The table below lists the band gap, volume per atom and minimum optical phonon frequency of 8 crystals of two elements, all calculated with LDA in CP2K.

| crystal | band gap (eV) | volume per atom (Å³) | min. optical phonon at Γ (cm⁻¹) |
|---|---|---|---|
| Bi3Sb (Pm) | 0.0 | 33.1 | 29.6 |
| As2Te3 (C2/m) | 0.2 | 27.5 | 47.1 |
| InSe (I4/mcm) | 0.0 | 25.7 | −45.5 |
| CdS (NiAs type) | 0.5 | 19.8 | 60.0 |
| ScAl3 (Cu3Au type) | 0.0 | 16.3 | 242.9 |
| GeO (P4/nmm) | 0.7 | 13.1 | 118.6 |
| CrSi2 (P6_422) | 0.3 | 11.3 | 211.8 |
| FeNi (P4/mmm) | 0.0 | 10.5 | 214.8 |

If we compare the band gap with the volume per atom, no clear pattern emerges from these crystals.

When a phonon frequency in the table carries a minus sign, the mode is in fact imaginary. Such a mode indicates that the structure is unstable in the form considered here, and the entry should be read with that in mind.